In the table that follows, each of 7 crystals of space group Cm is listed with its mean nearest-neighbour distance, longitudinal speed of sound, Young's modulus and maximum zone-centre phonon frequency without LO shift, as calculated in LAMMPS with Stillinger-Weber.

```
crystal,mean nearest-neighbour distance (Å),longitudinal speed of sound (km/s),Young's modulus (GPa),"max. phonon at Γ, no LO shift (cm⁻¹)"
Zn2Cd3HgS6,2.42,4.7,85,433.6
ZnCd3HgS5,2.46,4.5,85,431.5
Zn3HgTe2SeS,2.49,4.1,69,403.5
Zn2Cd3HgSe6,2.52,4.0,74,309.1
Cd5HgSeS5,2.53,4.5,91,375.4
HgCdSe2,2.62,3.5,64,245.9
Zn2Cd3HgTe6,2.71,3.4,51,259.3
```

Broadly speaking, the crystals with a higher longitudinal speed of sound are also those with a higher maximum zone-centre phonon frequency without LO shift, though the link is a tendency rather than a rule. A case that runs against it is Cd5HgSeS5, whose longitudinal speed of sound of 4.5 km/s exceeds the 4.1 km/s of Zn3HgTe2SeS, while its maximum zone-centre phonon frequency without LO shift of 375.4 cm⁻¹ is lower than the value for Zn3HgTe2SeS, 403.5 cm⁻¹. Averaging the longitudinal speed of sound over the 4 crystals that contain sulfur gives 4.5 km/s, compared with 3.6 km/s for the rest.